Table of mean nearest-neighbour distance, minimum optical phonon frequency, density of states near the Fermi level and band gap: crystals that contain tellurium

For each of 9 crystals that contain tellurium, the table lists the mean nearest-neighbour distance, minimum optical phonon frequency, density of states near the Fermi level and band gap. These are computed values, obtained with r2SCAN as implemented in the unnamed plane-wave code.

| crystal | structure | mean nearest-neighbour distance (Å) | min. optical phonon at Γ (cm⁻¹) | DOS within 0.2 eV of the Fermi level (states/eV per atom) | band gap (eV) |
|---|---|---|---|---|---|
| NiTe | NiAs type | 2.65 | 94 | 0.60 | 0.0 |
| Sb4TeSO4 | Cmmm | 2.45 | -134 | 0.06 | 0.0 |
| NaSc2CuTe4 | P4/mmm | 2.92 | -63 | 0.25 | 0.0 |
| Zn2CdTe2O | Cm | 2.25 | -79 | 0.04 | 0.0 |
| NaSc2AgTe4 | P4/mmm | 2.96 | -39 | 0.23 | 0.0 |
| NaSc2HgTe4 | P4/mmm | 3.00 | 13 | 0.30 | 0.0 |
| PtTe2 | CdI2 type | 2.71 | 111 | 0.36 | 0.0 |
| Cu2HgPbTe4 | I-42m | 2.66 | 36 | 0.24 | 0.0 |
| Cu2SnTe3 | Imm2 | 2.61 | 48 | 0.09 | 0.0 |

Of the crystals in the table, PtTe2 has the highest minimum optical phonon frequency (111 cm⁻¹) and Sb4TeSO4 the lowest (-134 cm⁻¹). On the whole, a higher density of states near the Fermi level goes together with a higher minimum optical phonon frequency in this table. Compare NaSc2CuTe4 with Cu2SnTe3. The density of states near the Fermi level of NaSc2CuTe4 is higher (0.25 states/eV per atom against 0.09 states/eV per atom), while its minimum optical phonon frequency is lower (-63 cm⁻¹ against 48 cm⁻¹), contrary to the tendency. The table lists the phonon frequencies. A value below zero should be understood as an imaginary frequency, which shows that this form of the structure is not stable. These calculations say nothing about whether all of the crystals can be made, and several of them exist only on paper.